**Surface energy and mean nearest-neighbour distance of films with (010) faces, calculated values**

The table below gives the surface energy and mean nearest-neighbour distance of 11 films with (010) faces, as calculated with MACE-MPA-0 in MACE 0.3.16.

| crystal | crystal structure | film | surface energy (J/m²) | mean nearest-neighbour distance (Å) |
|---|---|---|---|---|
| ZnCdHgTe3(010) | Cm | 9.2 Å | 0.134 | 2.7122 |
| Cd3Se2S(010) | Cmc2_1 | 7.4 Å | 0.243 | 2.5674 |
| KTlO(010) | C2/m | 5.4 Å | 0.314 | 2.3460 |
| FeAsS(010) | P2_1/c | 11.2 Å | 1.062 | 2.2145 |
| HfSiO4(010) | Cmmm | 13.0 Å | 1.100 | 1.8475 |
| PdPtSi2(010) | P2_1/m | 5.3 Å | 1.379 | 2.4185 |
| ZrO2(010) | Pca2_1 | 15.3 Å | 1.415 | 2.1049 |
| HfO2(010) | Pca2_1 | 5.1 Å | 1.435 | 2.0152 |
| ZrSi(010) | Cmcm | 14.8 Å | 1.869 | 2.5966 |
| WMo(010) | Cmmm | 4.5 Å | 2.821 | 2.6386 |
| WMo2(010) | Fmmm | 11.2 Å | 2.940 | 2.7054 |

For the crystals listed, knowledge of the mean nearest-neighbour distance gives little indication of the surface energy. The values of surface energy lie between 0.134 J/m², found for ZnCdHgTe3(010), and 2.940 J/m², found for WMo2(010). Although the mean nearest-neighbour distance of Cd3Se2S(010) (2.5674 Å) is close to that of ZrSi(010) (2.5966 Å), their surface energies differ markedly: 0.243 J/m² against 1.869 J/m².